Crystals of space group P-6m2: calculated mean nearest-neighbour distance, density and formation energy

This table contains 9 crystals of space group P-6m2. Their mean nearest-neighbour distance, density and formation energy were computed in MACE with MACE-MPA-0. The values of mean atomic mass were obtained from the formula, not from the calculations.

| crystal | mean nearest-neighbour distance (Å) | mean atomic mass (u) | density (g/cm³) | formation energy (eV/atom) |
|---|---|---|---|---|
| Ta2AsP | 2.551 | 116.9 | 11.919 | -0.68 |
| Sn2TeSe | 3.100 | 111.0 | 6.036 | -0.33 |
| BaLa3As3S | 2.958 | 101.4 | 4.882 | -1.45 |
| Ni3SnBi | 2.524 | 100.8 | 9.944 | 0.01 |
| Be3InSb2P | 2.383 | 59.5 | 4.981 | 0.08 |
| TiMoCS | 2.236 | 47.0 | 6.232 | -0.79 |
| La2ScAlO6 | 2.062 | 44.6 | 5.090 | -3.44 |
| Al2CdSnO6 | 2.011 | 38.1 | 4.954 | -1.74 |
| AlBC | 1.942 | 16.6 | 2.787 | 0.20 |

The largest mean nearest-neighbour distance in the table is found for Sn2TeSe (3.100 Å), the smallest for AlBC (1.942 Å). A tendency is seen for the mean atomic mass to rise with the mean nearest-neighbour distance: a larger mean nearest-neighbour distance mostly goes with a higher mean atomic mass. An exception is found in Sn2TeSe and Ta2AsP: the mean nearest-neighbour distance of Sn2TeSe is larger (3.100 Å against 2.551 Å), yet its mean atomic mass is lower (111.0 u against 116.9 u).